Table lists 10 elemental crystals with Grüneisen parameter, linear thermal expansion coefficient at 300 K and Debye temperature, calculated with LDA in Quantum ESPRESSO 7.5.

```
crystal  structure  Grüneisen parameter at 300 K  linear thermal expansion at 300 K (×10⁻⁶/K)  elastic Debye temperature (K)
Mg             hcp                         1.529                                         23.3                            398
Pb             fcc                         2.443                                         22.5                            114
Au             fcc                         3.179                                         13.3                            151
V              bcc                         1.512                                          7.7                            284
Nb             bcc                         1.674                                          7.0                            190
Ir             fcc                         2.442                                          5.9                            457
Ge        P4_2/mnm                         0.674                                          5.7                            309
Mo             bcc                         1.613                                          4.8                            477
Si         diamond                         0.417                                          2.4                            631
C          diamond                         0.749                                          1.0                           2254
```

Crystals with a higher Debye temperature mostly have a smaller linear thermal expansion coefficient at 300 K. Exception: Mg has the higher Debye temperature (398 K vs 190 K for Nb), but its linear thermal expansion coefficient at 300 K is larger (23.3 ×10⁻⁶/K vs 7.0 ×10⁻⁶/K).